**Net spin moment per atom, formation energy and volume per atom of crystals of space group I4mm**

Listed below are 10 crystals of space group I4mm with their net spin moment per atom, formation energy and volume per atom, as computed with PBE in VASP. The mean atomic mass is determined by the formula and requires no calculation.

```json
[
  {"crystal": "Al2CoNiRu", "mean atomic mass (u)": 54.5, "net moment per atom (μB)": 0.476, "formation energy (eV/atom)": -0.25, "volume per atom (Å³)": 12.9},
  {"crystal": "HfMoPb3O7", "mean atomic mass (u)": 84.0, "net moment per atom (μB)": 0.136, "formation energy (eV/atom)": -1.84, "volume per atom (Å³)": 14.8},
  {"crystal": "Mn5Ge4Sn3", "mean atomic mass (u)": 76.8, "net moment per atom (μB)": 0.750, "formation energy (eV/atom)": 0.05, "volume per atom (Å³)": 17.2},
  {"crystal": "TmFe2SiGe", "mean atomic mass (u)": 76.3, "net moment per atom (μB)": 0.604, "formation energy (eV/atom)": -0.49, "volume per atom (Å³)": 15.5},
  {"crystal": "SmCuBiO4", "mean atomic mass (u)": 69.6, "net moment per atom (μB)": 0.692, "formation energy (eV/atom)": -1.71, "volume per atom (Å³)": 14.0},
  {"crystal": "Fe2Co2Pt3", "mean atomic mass (u)": 116.4, "net moment per atom (μB)": 1.458, "formation energy (eV/atom)": -0.11, "volume per atom (Å³)": 13.4},
  {"crystal": "NaLaVO4", "mean atomic mass (u)": 39.5, "net moment per atom (μB)": 0.111, "formation energy (eV/atom)": -2.66, "volume per atom (Å³)": 12.6},
  {"crystal": "FeNiPt", "mean atomic mass (u)": 103.2, "net moment per atom (μB)": 1.300, "formation energy (eV/atom)": -0.11, "volume per atom (Å³)": 13.0},
  {"crystal": "K2OsH5Br", "mean atomic mass (u)": 39.3, "net moment per atom (μB)": 0.222, "formation energy (eV/atom)": -0.21, "volume per atom (Å³)": 18.3},
  {"crystal": "SrCeNiO4", "mean atomic mass (u)": 50.1, "net moment per atom (μB)": 0.129, "formation energy (eV/atom)": -2.39, "volume per atom (Å³)": 13.1}
]
```

Where the formation energy is higher, the net spin moment per atom is mostly larger too. Contrary to this tendency, the net spin moment per atom of K2OsH5Br (0.222 μB) is smaller than that of SmCuBiO4 (0.692 μB), even though the formation energy of K2OsH5Br (−0.21 eV/atom) is higher than that of SmCuBiO4 (−1.71 eV/atom). Among the crystals, the 3 that contain iron average 1.121 μB in net spin moment per atom, against 0.359 μB for the remainder. The largest and smallest values of the net spin moment per atom are those of Fe2Co2Pt3 (1.458 μB) and NaLaVO4 (0.111 μB).